**Crystals with the cubic perovskite structure that contain fluorine: band gap, formation energy and lattice parameter a**

The table lists band gap, formation energy and lattice parameter a for 12 crystals with the cubic perovskite structure that contain fluorine. All values were calculated with PBEsol in Quantum ESPRESSO 7.5.

```json
[
  {"crystal": "BaLiF3", "band gap (eV)": 6.6, "formation energy (eV/atom)": -3.5230, "a (Å)": 3.970},
  {"crystal": "CaLiF3", "band gap (eV)": 6.5, "formation energy (eV/atom)": -3.3969, "a (Å)": 3.694},
  {"crystal": "KBaF3", "band gap (eV)": 4.4, "formation energy (eV/atom)": -2.9160, "a (Å)": 4.626},
  {"crystal": "CsTiF3", "band gap (eV)": 0.0, "formation energy (eV/atom)": -2.7756, "a (Å)": 4.265},
  {"crystal": "LiPbF3", "band gap (eV)": 3.8, "formation energy (eV/atom)": -2.5603, "a (Å)": 3.853},
  {"crystal": "RbZnF3", "band gap (eV)": 3.7, "formation energy (eV/atom)": -2.5486, "a (Å)": 4.104},
  {"crystal": "CsPbF3", "band gap (eV)": 2.6, "formation energy (eV/atom)": -2.5021, "a (Å)": 4.807},
  {"crystal": "NaMnF3", "band gap (eV)": 1.1, "formation energy (eV/atom)": -2.4463, "a (Å)": 4.110},
  {"crystal": "KCdF3", "band gap (eV)": 2.9, "formation energy (eV/atom)": -2.3986, "a (Å)": 4.391},
  {"crystal": "MgHgF3", "band gap (eV)": 0.0, "formation energy (eV/atom)": -2.3877, "a (Å)": 3.995},
  {"crystal": "RbFeF3", "band gap (eV)": 0.0, "formation energy (eV/atom)": -2.2614, "a (Å)": 4.133},
  {"crystal": "BeHgF3", "band gap (eV)": 0.0, "formation energy (eV/atom)": -1.9113, "a (Å)": 3.750}
]
```

Crystals with a larger band gap mostly have a lower formation energy. KCdF3 and CsTiF3 go against this. KCdF3 has the larger band gap (2.9 eV against 0.0 eV), yet its formation energy is higher: −2.3986 eV/atom against −2.7756 eV/atom. Of all entries, BeHgF3 shows the highest formation energy (−1.9113 eV/atom) and BaLiF3 the lowest (−3.5230 eV/atom). Mean formation energy: −3.1601 eV/atom for the 3 crystals that contain lithium, −2.4608 eV/atom for the others.

Usually, PBEsol gives band gaps smaller than those measured.